### Formation energy, effective electron mass and minimum direct gap of crystals that contain zinc

This data set contains 11 crystals that contain zinc. For each, VASP 6.6.1 with r2SCAN provides the calculated formation energy, effective electron mass and minimum direct gap.

| crystal | formation energy (eV/atom) | electron mass (mₑ) | minimum direct gap (eV) |
|---|---|---|---|
| ScZn2PN4 (I-4) | -0.918 | 0.463 | 3.56 |
| MgZn2O3 (Imm2) | -2.074 | 0.266 | 1.98 |
| Mg3Zn2Cd3O8 (Pmm2) | -1.938 | 0.236 | 1.64 |
| ZnSnO2 (Pmmn) | -1.182 | 0.197 | 1.60 |
| ZnS (R3m) | -0.982 | 0.196 | 2.75 |
| MgZnSe2 (Pmc2_1) | -1.145 | 0.178 | 2.50 |
| Zn4Te3S (Cm) | -0.615 | 0.170 | 1.13 |
| ZnCd5SeS5 (P31m) | -0.807 | 0.151 | 1.57 |
| ZnSnP2 (I-42d) | -0.270 | 0.098 | 1.27 |
| ZnInAgTe3 (Cm) | -0.424 | 0.076 | 0.53 |
| Zn2CdHg2Te5 (Imm2) | -0.400 | 0.053 | 0.49 |

As a rule, though not without exceptions, the formation energy is lower where the effective electron mass is larger. Compare ScZn2PN4 with ZnSnO2: ScZn2PN4 has a larger effective electron mass (0.463 mₑ against 0.197 mₑ), and still its formation energy is higher (-0.918 eV/atom against -1.182 eV/atom). The formation energy ranges from -2.074 eV/atom for MgZn2O3 to -0.270 eV/atom for ZnSnP2. The mean formation energy is -1.731 eV/atom among the 3 crystals that contain oxygen and -0.695 eV/atom among the others.